**Surface energy and mean nearest-neighbour distance of films with (100) faces that contain oxygen**

The 16 films with (100) faces that contain oxygen in the following table were each treated with PET-OMat-S in UPET, and the table shows the calculated surface energy and mean nearest-neighbour distance.

```
crystal,crystal structure,film,surface energy (J/m²),mean nearest-neighbour distance (Å)
TiSiO4(100),Cmmm,6.3 Å,0.399,1.766
Bi2SO2(100),Pnnm,7.6 Å,0.404,2.304
CeBiS2O(100),P4/nmm,8.0 Å,0.429,2.469
Sr2Ca2Bi2O(100),Imm2,12.0 Å,0.601,2.759
ZrGeO4(100),I-4m2,5.8 Å,0.685,1.877
TiVO4(100),Cmmm,9.7 Å,0.715,1.877
Sr2CuBr2O2(100),I4/mmm,8.0 Å,0.730,2.426
Co3NiPd2O6(100),C2/m,14.2 Å,0.897,1.917
HfWO4(100),P4/nmm,3.5 Å,1.140,2.008
Sr2CuO3(100),Immm,7.1 Å,1.141,2.085
MgSb2O6(100),P4_2/mnm,7.0 Å,1.141,1.974
HfNbNO3(100),P2_1,14.9 Å,1.179,2.008
YScO3(100),Pnma,8.6 Å,1.208,2.083
CrO2(100),P4_2/mnm,11.1 Å,1.210,1.880
TaVO4(100),Cmmm,9.8 Å,1.448,1.931
GeSnO4(100),Pmn2_1,9.3 Å,1.481,1.912
```

Of the crystals in the table, Sr2Ca2Bi2O(100) has the largest mean nearest-neighbour distance (2.759 Å) and TiSiO4(100) the smallest mean nearest-neighbour distance (1.766 Å). The mean nearest-neighbour distance and the surface energy do not appear to be related in any clear way for these crystals. Compare Co3NiPd2O6(100) and GeSnO4(100). Their mean nearest-neighbour distances are close, 1.917 Å and 1.912 Å, yet their surface energies are not: 0.897 J/m² for Co3NiPd2O6(100) against 1.481 J/m² for GeSnO4(100).